The table below lists the elastic constant C33, elastic constant C44 and shear modulus of 12 crystals of space group R3 that contain oxygen. All values were calculated with SevenNet-0 in SevenNet 0.13.0.

\begin{tabular}{lrrr}
\hline
crystal & C33 (GPa) & C44 (GPa) & shear modulus (GPa) \\
\hline
ScAlO3 & 262.26 & 66 & 89.9 \\
MgZnGe2O6 & 246.60 & 43 & 65.9 \\
ScAl2InO6 & 228.09 & 81 & 86.5 \\
LaLuYAlO6 & 200.55 & 57 & 56.3 \\
Ti2AlBiO6 & 198.63 & 41 & 47.3 \\
Li2IrReO6 & 195.86 & 85 & 63.2 \\
Li4TaNb2BiO12 & 185.72 & 58 & 56.5 \\
Na2TaNbO6 & 184.56 & 40 & 51.4 \\
Li2NbVO6 & 167.11 & 15 & 18.6 \\
In3SbO6 & 123.45 & 44 & 41.5 \\
La2RuBiO6 & 70.91 & 24 & 19.0 \\
NaH6SO6F & 68.54 & 15 & 15.2 \\
\hline
\end{tabular}

As a rule, crystals with a higher elastic constant C33 are seen to have a higher shear modulus as well, although there are exceptions. The trend does not hold everywhere. Compared with Li2IrReO6, LaLuYAlO6 has a higher elastic constant C33 (200.55 GPa against 195.86 GPa), but its shear modulus is lower (56.3 GPa against 63.2 GPa).

Another exception is seen when Ti2AlBiO6 is compared with Li4TaNb2BiO12. Although the elastic constant C33 of Ti2AlBiO6 is higher (198.63 GPa versus 185.72 GPa), the shear modulus of Ti2AlBiO6 is lower, with 47.3 GPa against 56.5 GPa. The shear modulus ranges from 15.2 GPa for NaH6SO6F to 89.9 GPa for ScAlO3. For the 4 crystals that contain aluminium, the shear modulus averages 70.0 GPa. The remaining crystals average 41.4 GPa.